### Crystals of space group C222 that contain carbon: computed lattice parameter c, maximum zone-centre phonon frequency without LO shift and minimum optical phonon frequency

For 9 crystals of space group C222 that contain carbon, lattice parameter c, maximum zone-centre phonon frequency without LO shift and minimum optical phonon frequency were calculated with MACE-MPA-0 in MACE. The table sums up what came out.

```
crystal      c (Å)  max. phonon at Γ, no LO shift (cm⁻¹)  min. optical phonon at Γ (cm⁻¹)
Zr4Ta4SiCN4  6.609                                   666                            -27.7
ZrC2O6       5.663                                  1166                             36.8
Ta4W4SiCN4   6.276                                   667                            -58.6
GeC2O6       5.091                                  1123                           -340.7
Ge2Te6C      7.666                                   400                            -30.9
Hf2CO6       6.009                                   995                            -74.2
Si2CO6       5.275                                  1206                           -158.4
Ge2CO6       5.437                                  1066                           -168.1
Ti2CO6       5.632                                   991                            -98.5
```

Ge2Te6C comes out on top for lattice parameter c with 7.666 Å, while GeC2O6 sits at the bottom with 5.091 Å. Sorting by maximum zone-centre phonon frequency without LO shift mostly sorts by lattice parameter c in reverse: crystals with a higher maximum zone-centre phonon frequency without LO shift generally show a smaller lattice parameter c. The trend breaks for ZrC2O6 and Ge2CO6. With 1166 cm⁻¹ against 1066 cm⁻¹, the maximum zone-centre phonon frequency without LO shift of ZrC2O6 is higher, while its lattice parameter c of 5.663 Å is larger than the 5.437 Å of Ge2CO6. A quick note on the table: negative frequencies stand for imaginary ones. An imaginary frequency means the structure is not stable in this form.